We ran vdW-DF-C09 calculations in SIESTA for 16 crystals that contain oxygen, and the table gives their maximum atomic spin moments. All structures used here come from a prior relaxation with r2SCAN. Unlike the other columns, the mean atomic mass comes from the formula and was not calculated. Whether all of these crystals can be made is not something these calculations tell us, and some are known only on paper.

| crystal | mean atomic mass (u) | max. spin moment of an atom (μB) |
|---|---|---|
| TiV3O8 (P2/m) | 27.4 | 1.164 |
| VO2 (P4_2/mnm) | 27.6 | 1.004 |
| V2GeO4F2 (Pnma) | 30.7 | 1.815 |
| Cr2GeO4F2 (Pnma) | 31.0 | 2.755 |
| Mn2FeNiO6 (R3) | 32.0 | 3.764 |
| Zn2Co3O8 (P6_3mc) | 33.5 | 0.624 |
| SrCaZrVO6 (F-43m) | 36.6 | 0.863 |
| V3IrO8 (C2/m) | 39.4 | 0.701 |
| SrCaRu2O6 (Imm2) | 42.6 | 1.170 |
| InMoO4 (Cmmm) | 45.8 | 0.843 |
| BaMo2O6 (P-31m) | 47.2 | 0.734 |
| VWO4 (Pmn2_1) | 49.8 | 1.593 |
| Mo3PbO8 (Immm) | 51.9 | 0.803 |
| KRu2BiO6 (Imm2) | 54.6 | 1.013 |
| Hf2FeNiO6 (R3) | 56.8 | 3.659 |
| BaWMoO6 (P312) | 57.0 | 1.392 |

For the maximum atomic spin moment, the two ends of the table are Zn2Co3O8 at 0.624 μB and Mn2FeNiO6 at 3.764 μB. Sorting the crystals by maximum atomic spin moment leaves the mean atomic masses without a clear trend. For VO2 and KRu2BiO6 the maximum atomic spin moment is almost the same, 1.004 μB and 1.013 μB, but the mean atomic masses differ clearly, at 27.6 u and 54.6 u.